## Calculated mean nearest-neighbour distance, elastic constant C33 and Debye temperature for a set of crystals that contain arsenic

The table lists mean nearest-neighbour distance, elastic constant C33 and Debye temperature for 11 crystals that contain arsenic, calculated at the PBEsol level with VASP.

```
crystal	structure	mean nearest-neighbour distance (Å)	C33 (GPa)	elastic Debye temperature (K)
AlB3AsP3	P3m1	2.031	352.43	709
Al4AsP3	R3m	2.378	159.84	484
Ga3AsN2	I-4m2	2.067	158.55	420
Ga2In3As2P3	R3m	2.489	132.07	301
Ga2BSbAs2	I-4m2	2.347	128.33	331
Al6Sb3As2P	P3m1	2.512	126.12	332
Al3In2As5	R3m	2.489	124.84	307
GaIn5As3P3	P3m1	2.541	123.65	271
Ga4In3As7	R3m	2.498	123.44	279
Ga2CuAsS2	I-4m2	2.321	110.63	346
SrAsH	R3m	1.954	56.73	272
```

Elastic constant C33 and Debye temperature tend to increase together across the table. The trend does not hold for Ga2In3As2P3 and Ga2CuAsS2: with a higher elastic constant C33 (132.07 GPa against 110.63 GPa), Ga2In3As2P3 has a lower Debye temperature (301 K against 346 K).

The elastic constant C33 ranges from 56.73 GPa for SrAsH to 352.43 GPa for AlB3AsP3. Crystals that contain aluminium (4 in total) average 190.81 GPa in elastic constant C33, the others 119.06 GPa.